## Calculated band gaps for crystals of space group Cmcm that contain nitrogen

Below are the band gaps of 8 crystals of space group Cmcm that contain nitrogen. We calculated them with PBE, using GPAW 26.7.0. The mean atomic mass is not a calculated result. It follows directly from the formula.

<table>
<tr><th>crystal</th><th>mean atomic mass (u)</th><th>band gap (eV)</th></tr>
<tr><td>Hf3N2O3</td><td>76.4</td><td>3.275</td></tr>
<tr><td>Zr3N2O3</td><td>43.7</td><td>2.789</td></tr>
<tr><td>Ta3N5</td><td>76.6</td><td>1.222</td></tr>
<tr><td>Nb3N5</td><td>43.6</td><td>0.782</td></tr>
<tr><td>Zr2HfCN2</td><td>66.8</td><td>0.000</td></tr>
<tr><td>Hf3AlN</td><td>115.3</td><td>0.000</td></tr>
<tr><td>InCd2N</td><td>88.4</td><td>0.000</td></tr>
<tr><td>CeNO4</td><td>36.4</td><td>0.000</td></tr>
</table>

Compare Zr3N2O3 and Nb3N5. The mean atomic mass is nearly equal, 43.7 u against 43.6 u, but the band gap is not: 2.789 eV for Zr3N2O3, 0.782 eV for Nb3N5. Do not look for a pattern between mean atomic mass and band gap here. The table shows none.